## Calculated estimated Vickers hardness, Poisson's ratio and Debye temperature for crystals that contain phosphorus

Listed are 10 crystals that contain phosphorus with their estimated Vickers hardness, Poisson's ratio and Debye temperature, as calculated with r2SCAN+rVV10 in VASP.

```
crystal	structure	estimated Vickers hardness (GPa)	Poisson's ratio	elastic Debye temperature (K)
BP	wurtzite	26.6	0.1194	1105
BP	zinc blende	26.5	0.1201	1104
Al3P2N	P3m1	8.3	0.2842	599
Ga3AsP2	P3m1	8.2	0.2358	413
AlGaSbP	Pmm2	6.2	0.2548	354
GaIn3P4	P-43m	5.9	0.2774	334
Al2In2SbP3	Pm	5.4	0.2817	333
InP	zinc blende	5.1	0.2944	301
InP	wurtzite	5.1	0.2938	301
In3AsP2	P3m1	4.9	0.2938	283
```

In most cases, the Debye temperature decreases as the Poisson's ratio increases. The trend does not hold for Al3P2N and AlGaSbP. With 0.2842 against 0.2548, the Poisson's ratio of Al3P2N is higher, while its Debye temperature, 599 K against 354 K, is higher. Averaged over the 5 crystals that contain indium, the Poisson's ratio is 0.2882. For the rest it is 0.2029. Of the crystals listed, InP (zinc blende) has the highest Poisson's ratio (0.2944) and BP (wurtzite) the lowest Poisson's ratio (0.1194).